The table below holds 11 crystals of space group I4/mmm. Its columns give the densities. The values come from calculations with PET-OMat-S in UPET. The mean atomic mass follows from the formula, not from the calculations.

| crystal | mean atomic mass (u) | density (g/cm³) |
|---|---|---|
| LaGdB8C4 | 30.76 | 5.5 |
| Li2As2C | 35.15 | 2.1 |
| MoSi2 | 50.71 | 6.2 |
| BaLi2Ta2O7 | 52.09 | 6.9 |
| Ge3SeS2 | 60.16 | 4.7 |
| Ti2TaNbAl4Ru8 | 80.38 | 9.2 |
| LaPd2P2 | 82.74 | 7.7 |
| Hf2TaC3 | 95.66 | 13.2 |
| Cu3Pt | 96.43 | 12.4 |
| RhRu4 | 101.44 | 12.1 |
| Zr2Pb3Se7 | 113.07 | 6.5 |

The highest density in the table is that of Hf2TaC3. The lowest is that of Li2As2C. Crystals with a higher density mostly have a higher mean atomic mass as well. This is a tendency, not a strict rule.

Compare Ti2TaNbAl4Ru8 with Zr2Pb3Se7. The density of Ti2TaNbAl4Ru8 is higher, 9.2 g/cm³ against 6.5 g/cm³. But the mean atomic mass of Ti2TaNbAl4Ru8 is lower, 80.38 u against 113.07 u. Zr2Pb3Se7 is less dense than Ti2TaNbAl4Ru8, even with heavier atoms. The explanation lies in how much room they take. In Zr2Pb3Se7, each atom occupies 29.0 Å³. In Ti2TaNbAl4Ru8, each occupies 14.5 Å³. With density set by mass over volume per atom, this is the full reason.